CP2K 2026.2 was used with PBEsol to calculate the band gap and volume per atom of the 12 crystals that contain zirconium tabulated below.

| crystal | structure | band gap (eV) | volume per atom (Å³) |
|---|---|---|---|
| ZrTiGe2O6 | Pmm2 | 1.52 | 13.2 |
| ZrHfSn2S8 | C222 | 0.72 | 26.0 |
| ZrGe3O8 | Cm | 1.80 | 12.1 |
| ZrTi2Pb3O9 | Cm | 2.06 | 13.2 |
| ZrPtGe2 | P4/nmm | 0.00 | 17.3 |
| ZrHf2NbO8 | Pmm2 | 0.00 | 10.7 |
| BaSrZrTiO6 | F-43m | 2.39 | 13.4 |
| ZrTiN2 | P4/mmm | 0.00 | 10.7 |
| Zr3HfO8 | C222 | 4.04 | 14.2 |
| ZrHfO4 | R-3m | 3.49 | 10.7 |
| ZrCu2Au | Heusler | 0.00 | 15.0 |
| Ba2ZrVO6 | P4/mmm | 0.00 | 13.5 |

Although their volume per atom is almost identical, 13.4 Å³ for BaSrZrTiO6 and 13.5 Å³ for Ba2ZrVO6, the two differ markedly in band gap: 2.39 eV against 0.00 eV. No consistent link between volume per atom and band gap is apparent in these data. Splitting the table, the 8 crystals that contain oxygen average 1.91 eV in band gap, and the remainder 0.18 eV. As is usual for PBEsol, the calculated band gaps here are likely to be smaller than measured values.